Here are 20 films with (110) faces with their minimum direct gap and ionisation energy. The values come from HSE03 calculations run in VASP. These runs start from structures that PBEsol had already relaxed.

| crystal | crystal structure | film | minimum direct gap (eV) | ionisation energy (eV) |
|---|---|---|---|---|
| Ti2Rh2AsP(110) | – | 8 Å, P at the surface | 0.39 | 4.1 |
| YScN2(110) | P4/mmm | 11.7 Å | 0.78 | 3.6 |
| Pb2TeS(110) | P4/mmm | 12.6 Å | 0.82 | 4.6 |
| SnSe(110) | – | 8 Å, Se at the surface | 1.01 | 4.7 |
| Si3GeC2(110) | C222_1 | 13.6 Å | 1.06 | 5.0 |
| PbTe(110) | rock salt | 9.1 Å | 1.25 | 4.9 |
| InAs(110) | – | 9 Å, As at the surface | 1.36 | 5.2 |
| TiSnS4(110) | Imma | 5.0 Å | 1.38 | 6.4 |
| AlCuSe2(110) | I-42d | 5.9 Å | 1.52 | 6.1 |
| GaAs(110) | zinc blende | 8.0 Å | 1.83 | 5.3 |
| InP(110) | – | 8 Å, P at the surface | 1.87 | 5.5 |
| TiS2(110) | I-42d | 9.5 Å | 1.92 | 6.9 |
| ScAlGaN3(110) | I4mm | 8.6 Å | 2.47 | 4.6 |
| CuI(110) | zinc blende | 10.5 Å | 2.71 | 5.4 |
| CoSbO4(110) | Imma | 6.3 Å | 2.77 | 7.3 |
| LiH(110) | rock salt | 7.0 Å | 3.69 | 4.7 |
| MgZnO2(110) | P4/mmm | 8.5 Å | 4.01 | 5.4 |
| LiI(110) | – | 10 Å, Li at the surface | 4.31 | 6.2 |
| HfTiO4(110) | Pmc2_1 | 10.7 Å | 4.43 | 8.3 |
| ZrHfO4(110) | I4_1/a | 7.1 Å | 5.00 | 6.7 |

HfTiO4(110) has the highest ionisation energy in the table at 8.3 eV, and YScN2(110) the lowest at 3.6 eV. As a rule, though with exceptions, the minimum direct gap is larger where the ionisation energy is higher.

TiSnS4(110) and LiH(110) go against this. TiSnS4(110) has the higher ionisation energy of the two (6.4 eV against 4.7 eV), yet its minimum direct gap is smaller: 1.38 eV against 3.69 eV. A similar ionisation energy doesn't mean a similar minimum direct gap. AlCuSe2(110) has 6.1 eV and LiI(110) has 6.2 eV, but their minimum direct gap comes out at 1.52 eV and 4.31 eV. Mean ionisation energy: 6.9 eV for the 4 crystals that contain oxygen, 5.2 eV for all others.